The table lists the density and mean nearest-neighbour distance of 14 crystals that contain palladium, calculated with PET-OMAD-S in UPET. The mean atomic mass column is derived from the formula, not from the calculations.

```
crystal,structure,mean atomic mass (u),density (g/cm³),mean nearest-neighbour distance (Å)
CsKPdCl4,Imma,60.03,3.1,2.5827
Al2CuPd,P-3m1,55.98,5.9,2.5048
LaGa6Pd,P4/mmm,82.96,7.4,2.6080
AlPd,P2_13,66.70,7.8,2.5541
Y2InPdSn4,P4/mmm,109.24,7.9,3.1117
LaPdRuSn2,I-4m2,116.76,8.9,2.7656
Pd4SiGe3,R3,83.96,9.3,2.5518
PdBiSe,P2_13,131.46,9.9,2.6392
PdPtSi2,Pmc2_1,89.42,10.1,2.4236
Pd2Ge,P6_3/mmc,95.16,10.8,2.5679
PdPtSiGe,Pm,100.55,10.9,2.4472
HgPd5,P3m1,122.12,13.2,2.7475
ZnPdW6,P4/mmm,159.35,17.5,2.7658
PdPtW,Imm2,161.78,18.2,2.7099
```

The mean atomic mass and the density tend to rise together across the table. Y2InPdSn4 has a higher mean atomic mass than PdPtSi2, 109.24 u against 89.42 u. Its density is nevertheless lower, 7.9 g/cm³ against 10.1 g/cm³.

One might expect Y2InPdSn4 to be denser, because its atoms are heavier. They also take up more room, however. The volume per atom is 22.854 Å³ for Y2InPdSn4 and 14.713 Å³ for PdPtSi2. With density given by mass over volume per atom, this makes Y2InPdSn4 the less dense of the two. The tendency likewise fails for LaPdRuSn2 and Pd2Ge. With 116.76 u, LaPdRuSn2 exceeds Pd2Ge (95.16 u) in mean atomic mass, yet the density of LaPdRuSn2 (8.9 g/cm³) is lower than that of Pd2Ge (10.8 g/cm³). LaPdRuSn2 and Pd2Ge differ in both mean atomic mass and volume per atom. LaPdRuSn2 has the heavier atoms. Its volume per atom, 21.821 Å³ against 14.579 Å³, is also larger. The volume difference is the larger effect, so LaPdRuSn2 is the less dense crystal. Among these crystals, the density is highest for PdPtW (18.2 g/cm³) and lowest for CsKPdCl4 (3.1 g/cm³). The mean density is 13.1 g/cm³ for the 3 crystals that contain platinum and 9.2 g/cm³ for the others.

Calculations of this kind do not show whether all of these crystals can be made. Some of them exist only on paper.